A table of density, Young's modulus and bulk modulus for crystals that contain selenium

The table below lists the density, Young's modulus and bulk modulus of 6 crystals that contain selenium, all calculated with PET-OMat-S+D3(BJ) in UPET.

```
crystal       structure  density (g/cm³)  Young's modulus (GPa)  bulk modulus (GPa)
W5Se4S6              Cm            8.519                   93.0               57.33
W2MoSeS5             Cm            7.223                   89.9               56.12
Mg3Zn3Te2Se4         Cm            4.432                   47.1               49.69
Ge3SeS5            P3m1            4.168                   52.4               43.89
Sb4TeSe5             Cm            6.119                   41.0               31.37
SeS5                 C2            2.824                   25.8               16.17
```

- No crystal here goes above the density of W5Se4S6, which is 8.519 g/cm³, or below that of SeS5, which is 2.824 g/cm³.
- If you sort the crystals by density, the bulk modulus generally climbs along with it, if not at every single step.
- Not every crystal fits, though. Sb4TeSe5 has a higher density than Mg3Zn3Te2Se4 (6.119 g/cm³ against 4.432 g/cm³), yet a lower bulk modulus (31.37 GPa against 49.69 GPa).